### Data brief: minimum optical phonon frequency, mean nearest-neighbour distance and maximum zone-centre phonon frequency without LO shift of crystals of space group R3 that contain antimony

The table lists the minimum optical phonon frequency, mean nearest-neighbour distance and maximum zone-centre phonon frequency without LO shift of 14 crystals of space group R3 that contain antimony, calculated with PET-OMat-S in UPET.

```
crystal      min. optical phonon at Γ (cm⁻¹)  mean nearest-neighbour distance (Å)  max. phonon at Γ, no LO shift (cm⁻¹)
MnFeSb2O6                               -330                                1.998                                604.86
LaAl2SbO6                                -55                                1.984                                744.17
GaAu4Sb                                  -28                                2.825                                161.95
Pt4Bi7Sb                                  33                                2.786                                144.69
AlGa5Sb3As3                               46                                2.549                                333.60
MgTiSb2S6                                 60                                2.492                                334.38
LaFe2SbO6                                 63                                2.060                                642.05
Zr3Nb3SnSb                                68                                2.811                                218.17
Hf3Nb3SnSb                                77                                2.798                                217.40
FeRuSb2O6                                 80                                2.051                                620.60
SrMnFeSbO6                                93                                2.041                                589.57
NaFeSb2O6                                130                                2.038                                665.46
FeNi2SbO6                                156                                2.005                                634.28
AlNi2SbO6                                182                                1.963                                693.87
```

GaAu4Sb had the largest mean nearest-neighbour distance, at 2.825 Å, and AlNi2SbO6 the smallest, at 1.963 Å. In general, the maximum zone-centre phonon frequency without LO shift was lower where the mean nearest-neighbour distance was larger. LaFe2SbO6 (mean nearest-neighbour distance 2.060 Å, maximum zone-centre phonon frequency without LO shift 642.05 cm⁻¹) and MnFeSb2O6 (mean nearest-neighbour distance 1.998 Å, maximum zone-centre phonon frequency without LO shift 604.86 cm⁻¹) did not fit: the crystal with the larger mean nearest-neighbour distance had the higher maximum zone-centre phonon frequency without LO shift. The comparison of Zr3Nb3SnSb with Pt4Bi7Sb also went against the tendency: with the larger mean nearest-neighbour distance of the two (2.811 Å against 2.786 Å), Zr3Nb3SnSb still had the higher maximum zone-centre phonon frequency without LO shift (218.17 cm⁻¹ against 144.69 cm⁻¹).

Imaginary phonon frequencies were reported with a minus sign in the table. Their presence meant the structure could not be stable in this form.